The table below lists the maximum shift of a host atom and outward shift of the neighbours of 11 sulfur vacancies, all calculated with PET-MAD-S 1.6+D3(BJ) in UPET.

```
crystal	crystal structure	defect	max. shift of a host atom (Å)	mean outward shift of neighbours (Å)
W2Se3S	P3m1	S vacancy, cell of 23 atoms	0.0	0.00
WMoSe2S2	P3m1	S vacancy (next to 3 Mo), cell of 23 atoms	0.0	0.04
W2SeS3	P3m1	S vacancy (site 3 of 3), cell of 23 atoms	0.1	0.03
WMo3Se2S6	Pmm2	S vacancy (next to 1 Mo and 2 W), cell of 23 atoms	0.1	0.04
WSeS	P-6m2	S vacancy, cell of 23 atoms	0.1	0.04
Mo4Te3S5	Cm	S vacancy (site 5 of 5), cell of 23 atoms	0.2	0.07
Al4SeS3	P3m1	S vacancy (site 1 of 3), cell of 31 atoms	0.2	-0.21
Al2SeS	R3m	S vacancy, cell of 27 atoms	0.3	-0.25
InSb3S6	R3m	S vacancy (site 2 of 6), cell of 29 atoms	0.4	-0.09
Zn6SeS5	P3m1	S vacancy (site 2 of 5), cell of 35 atoms	0.6	-0.29
Hf2SnSe3S3	P3m1	S vacancy (site 2 of 3), cell of 62 atoms	0.6	0.08
```

Within this set, the maximum shift of a host atom and the outward shift of the neighbours do not follow each other in any clear way. A mean outward shift of the neighbours of 0.03 Å is found for the 5 crystals that contain tungsten, compared with -0.11 Å for the others. The S vacancy in Hf2SnSe3S3 has the largest outward shift of the neighbours in the table, 0.08 Å, and the S vacancy in Zn6SeS5 the smallest outward shift of the neighbours, -0.29 Å.